# Effective hole mass and lattice parameter c across crystals of space group P4/nmm

Here 10 crystals of space group P4/nmm appear with their effective hole mass and lattice parameter c, each computed with r2SCAN using the unnamed plane-wave code.

```
crystal     hole mass (mₑ)  c (Å)
CaLiBi               0.212   7.50
NaMgBi               0.335   7.80
LaMnBiO              0.346   9.82
CaMgBiF              0.384   9.29
LaMnSbO              0.401   9.61
TlAgTe               0.446   8.08
LaMnAsO              0.479   9.07
ZrSO                 0.491   6.38
LaHS                 0.504   6.61
BaSrHfSnO6           1.425   8.21
```

- Knowing the lattice parameter c tells us little about the effective hole mass here.
- TlAgTe and BaSrHfSnO6 have nearly the same lattice parameter c (8.08 Å and 8.21 Å) but clearly different effective hole masses (0.446 mₑ and 1.425 mₑ).
- CaLiBi shows the smallest effective hole mass, 0.212 mₑ, and BaSrHfSnO6 the largest, 1.425 mₑ.
- Crystals that contain bismuth (4 of them) reach a mean effective hole mass of 0.319 mₑ, against 0.624 mₑ for the rest.